**Point defects in crystals that contain strontium: maximum atomic spin moment and gap between filled and empty levels**

Below you'll find maximum atomic spin moment and gap between filled and empty levels for 8 point defects in crystals that contain strontium. These are calculated values (HSE06, run in the unnamed code). For the geometries, I used structures that had already been relaxed with PBEsol, a different method.

```
crystal    crystal structure                                                              defect  max. spin moment of an atom (μB)  gap between filled and empty levels (eV)
SrCaF4                P4/mmm                                        Ca vacancy, cell of 47 atoms                              0.20                                       0.0
SrSnS3                  Pnma                                          Bi-doped, cell of 40 atoms                              0.14                                       0.0
SrCaTi2O6              I-42m                                        Sr vacancy, cell of 39 atoms                              0.18                                       0.0
SrTaNO2                 C2/m                          Ta vacancy (site 2 of 3), cell of 39 atoms                              0.89                                       0.1
Sr2GeS4               P2_1/m                                          Lu-doped, cell of 28 atoms                              0.18                                       0.9
SrTiO3                P4/mmm  N-doped, +1.5% biaxial strain in the (001) plane, cell of 30 atoms                              0.57                                       1.8
SrTiGeO5              P2_1/c                                           V-doped, cell of 32 atoms                              0.68                                       1.8
BaSrTi2O6               Pmm2                                          Fe-doped, cell of 40 atoms                              1.76                                       2.4
```

Averaged over the 4 crystals that contain titanium, the gap between filled and empty levels is 1.5 eV, compared with 0.2 eV for the others. As a rule, a larger maximum atomic spin moment goes along with a larger gap between filled and empty levels in this table, though it doesn't hold for every pair. The Ta vacancy in SrTaNO2 and N-doped SrTiO3 go against it. The maximum atomic spin moment of the Ta vacancy in SrTaNO2 is larger than that of N-doped SrTiO3 (0.89 μB and 0.57 μB), but the gap between filled and empty levels of the Ta vacancy in SrTaNO2 is smaller: 0.1 eV compared with 1.8 eV.